**Elastic constant C11 and transverse speed of sound in crystals that contain manganese**

Using UPET and the PET-OMat-S method, we computed the elastic constant C11 and transverse speed of sound for 13 crystals that contain manganese, and the table gathers them in one place. Only the mean atomic mass does not come from the calculations, since it is determined by the formula.

```
crystal     structure  mean atomic mass (u)  C11 (GPa)  transverse speed of sound (km/s)
VMn         CsCl type                  52.9        441                              3.94
Mn2SeS           P3m1                  55.2         75                              2.18
MnCoRhGe        F-43m                  72.4        232                              2.67
MnNiC2O6          R-3                  23.4        226                              3.70
MnFe2CoPt2     P4/mmm                 102.6        266                              2.33
MnCo6O8         Fm-3m                  35.8        224                              3.28
Mn2Ni3O5         R-3m                  36.6        283                              3.75
Mn4Pt5         I4/mmm                 132.8        203                              1.89
MnRu        CsCl type                  78.0        312                              3.29
Mn2Pd           P-3m1                  72.1        197                              2.71
MnFe2Co        P4/mmm                  56.4        269                              3.20
LaMn4Zn8       I4/mmm                  67.8        163                              2.38
MnCr2Fe        P4/mmm                  53.7        241                              3.09
```

The transverse speed of sound and the elastic constant C11 are broadly linked, in that crystals with a higher transverse speed of sound mostly show a higher elastic constant C11. One exception is MnCo6O8. Its transverse speed of sound of 3.28 km/s is higher than the 2.33 km/s of MnFe2CoPt2, but its elastic constant C11, at 224 GPa, is lower than that of MnFe2CoPt2, at 266 GPa.